### The defect formation energy and gap between filled and empty levels of selected point defects in crystals that contain silicon, as calculated

Each row of the table corresponds to one of 14 point defects in crystals that contain silicon and gives its defect formation energy and gap between filled and empty levels. The values were calculated with PBEsol using VASP 6.6.1.

| crystal | crystal structure | defect | defect formation energy (eV) | gap between filled and empty levels (eV) |
|---|---|---|---|---|
| Si3SnO8 | Immm | O vacancy (site 2 of 3), cell of 35 atoms | 3.86 | 3.0 |
| Si2GeSnO8 | C2/m | O vacancy (next to 1 Ge, 1 Si and 1 Sn), cell of 35 atoms | 3.99 | 2.7 |
| YTaSi2O8 | I-4 | O vacancy (site 1 of 2), cell of 23 atoms | 5.63 | 1.3 |
| TiSi2C3 | P3m1 | Si vacancy (site 2 of 4), cell of 47 atoms | 6.85 | 0.3 |
| Si14GePb | P-42m | Si vacancy (site 3 of 5), cell of 31 atoms | 2.69 | 0.0 |
| Si2GeN4 | R3m | N vacancy (site 3 of 4), cell of 27 atoms | 4.39 | 0.0 |
| Si3Ge2Sn | P3m1 | Sn vacancy, +1% biaxial strain in the (0001) plane, cell of 23 atoms | 1.85 | 0.0 |
| Si5Ge | Imm2 | Ge vacancy, cell of 29 atoms | 3.57 | 0.0 |
| Si5Ge3 | Cm | Ge vacancy (site 3 of 3), cell of 31 atoms | 2.88 | 0.0 |
| Si4Ge | R3m | Ge vacancy (site 2 of 2), cell of 29 atoms | 3.43 | 0.0 |
| Si3Ge3Sn2 | P3m1 | Si vacancy (site 1 of 3), cell of 31 atoms | 2.07 | 0.0 |
| SrSi2 | P4_132 | B interstitial, cell of 25 atoms | 2.14 | 0.0 |
| SiGe | Imm2 | Ge vacancy (next to 2 Ge and 2 Si), cell of 29 atoms | 3.30 | 0.0 |
| NiSi3P4 | I-42m | Ni-on-P antisite, cell of 32 atoms | 1.40 | 0.0 |

Of all entries, the Si vacancy in TiSi2C3 has the highest defect formation energy, at 6.85 eV, while the Ni-on-P antisite in NiSi3P4 has the lowest defect formation energy, at 1.40 eV. A larger gap between filled and empty levels mostly goes together with a higher defect formation energy in this set, with some exceptions. Set against the Si vacancy in TiSi2C3, the O vacancy in Si3SnO8 breaks the pattern: with 3.0 eV its gap between filled and empty levels is larger than the 0.3 eV of the Si vacancy in TiSi2C3, but with 3.86 eV its defect formation energy is lower than the 6.85 eV of the Si vacancy in TiSi2C3. The mean defect formation energy is 4.49 eV among the 3 crystals that contain oxygen and 3.14 eV among the rest. Defect energies in this data set are for neutral defects, with atoms exchanged with the pure elements.